## Calculated Debye temperature and elastic constant C11 of crystals of four elements

The table lists Debye temperature and elastic constant C11 for 7 crystals of four elements, calculated with LDA in CP2K.

```
crystal      structure  elastic Debye temperature (K)  C11 (GPa)
GaIn2Bi2P        I-4m2                          194.7         83
AlIn3Sb3P          R3m                          237.8         94
Al3Ga3SbAs5       P3m1                          340.9        130
Al2GaIn3P6        P3m1                          373.5        139
Al4SbAsP2        P-42m                          415.1        114
AlGaPN             R3m                          515.6        186
ScAlIn2O6        P-6m2                          537.6        292
```

Debye temperature ranges from 194.7 K for GaIn2Bi2P to 537.6 K for ScAlIn2O6. By and large, the crystals with the higher Debye temperature are also those with the higher elastic constant C11. Against this tendency, the Debye temperature of Al4SbAsP2 exceeds that of Al3Ga3SbAs5 (415.1 K against 340.9 K), while its elastic constant C11 is lower: 114 GPa against 130 GPa.